Calculated formation energy and minimum direct gap for crystals that contain oxygen

For 7 crystals that contain oxygen I give here the formation energy and minimum direct gap. The values come from my own calculations with RPBE, run in GPAW 26.7.0. Mean atomic masses are taken from the formula of each crystal. They are not calculated results.

```
crystal	structure	formation energy (eV/atom)	minimum direct gap (eV)	mean atomic mass (u)
LaYO3	P3m1	-3.260	4.5	55
TiO2	P3_121	-2.912	3.4	27
Ta2O5	Cmmm	-2.659	2.8	63
Ba2TiSnO6	Fm-3m	-2.421	2.6	54
K2TaNbO6	P4/mmm	-2.402	1.9	45
Ta2O5	I4/mmm	-2.583	1.7	63
TiSiO4	Cmmm	-2.505	1.2	23
```

Of the crystals listed, LaYO3 has the largest minimum direct gap, 4.5 eV, and TiSiO4 the smallest, 1.2 eV. Where one crystal has a larger minimum direct gap than another, its formation energy is usually lower. Compare Ba2TiSnO6 and Ta2O5 (I4/mmm). Although the minimum direct gap of Ba2TiSnO6 (2.6 eV) is larger than that of Ta2O5 (I4/mmm) (1.7 eV), the formation energy of Ba2TiSnO6 (−2.421 eV/atom) is higher than that of Ta2O5 (I4/mmm) (−2.583 eV/atom).